The table lists the maximum shift of a host atom and outward shift of the neighbours of 11 nitrogen vacancies in crystals that contain nitrogen, as calculated with PBEsol in VASP.

| crystal | crystal structure | defect | max. shift of a host atom (Å) | mean outward shift of neighbours (Å) |
|---|---|---|---|---|
| Ga2PN | P3m1 | N vacancy (site 1 of 2), cell of 31 atoms | 0.3 | 0.00 |
| AlGaIn6N8 | P3m1 | N vacancy (site 3 of 4), cell of 31 atoms | 0.2 | −0.02 |
| YScN2 | P4/mmm | N vacancy (next to 2 Sc and 4 Y), cell of 31 atoms | 0.1 | 0.07 |
| Sn3N4 | P31c | N vacancy (site 1 of 4), cell of 27 atoms | 0.2 | −0.09 |
| Ti8N5 | P-4m2 | N vacancy (site 3 of 4), cell of 25 atoms | 0.1 | 0.03 |
| Ga3AlN4 | Amm2 | N vacancy (next to 4 Ga), cell of 31 atoms | 0.1 | −0.07 |
| HfN | NiAs type | N vacancy, +1% biaxial strain in the (0001) plane, cell of 35 atoms | 0.1 | 0.03 |
| AlBN2 | P3m1 | N vacancy (next to 1 Al and 3 B), −1% biaxial strain in the (0001) plane, cell of 35 atoms | 0.4 | 0.08 |
| YSc2InN4 | I4/mmm | N vacancy (next to 1 In, 4 Sc and 1 Y), cell of 31 atoms | 0.2 | 0.05 |
| InAlN2 | R3m | N vacancy (next to 1 Al and 3 In), cell of 27 atoms | 0.2 | −0.07 |
| Ga2AsN | P-4m2 | N vacancy, cell of 31 atoms | 0.4 | −0.02 |

The outward shift of the neighbours and the maximum shift of a host atom vary largely independently of each other in the table. With 0.08 Å, the outward shift of the neighbours of the N vacancy in AlBN2 is the largest in the table. That of the N vacancy in Sn3N4, −0.09 Å, is the smallest.